Results for crystals that contain phosphorus: density and volume per atom

Using UPET with PET-OMAD-S, we computed density and volume per atom for 8 crystals that contain phosphorus. The values follow.

| crystal | structure | density (g/cm³) | volume per atom (Å³) |
|---|---|---|---|
| K4PI | R-3m | 2.0 | 42.7 |
| Si4GeSnP8 | Pm | 3.1 | 20.9 |
| Ti2P4Te | P-6m2 | 3.5 | 23.8 |
| Al4SbAs2P | Pm | 3.6 | 23.6 |
| Sr4In2PN | Amm2 | 4.5 | 29.0 |
| SrCaCu2P2 | P-3m1 | 4.6 | 18.9 |
| GaIn3SbP3 | Pm | 5.0 | 26.1 |
| Sr3Zn6Sb3As2P | P31m | 5.6 | 23.7 |

Of all entries, Sr3Zn6Sb3As2P has the highest density, at 5.6 g/cm³, and K4PI the lowest, at 2.0 g/cm³. Sorting by the density gives no clear trend in the volume per atom. Density is the mean atomic mass divided by the volume per atom. With the mass in u and the volume in Å³, multiplying by 1.6605 gives g/cm³. The 3 crystals that contain strontium have a mean density of 4.9 g/cm³, the others one of 3.4 g/cm³.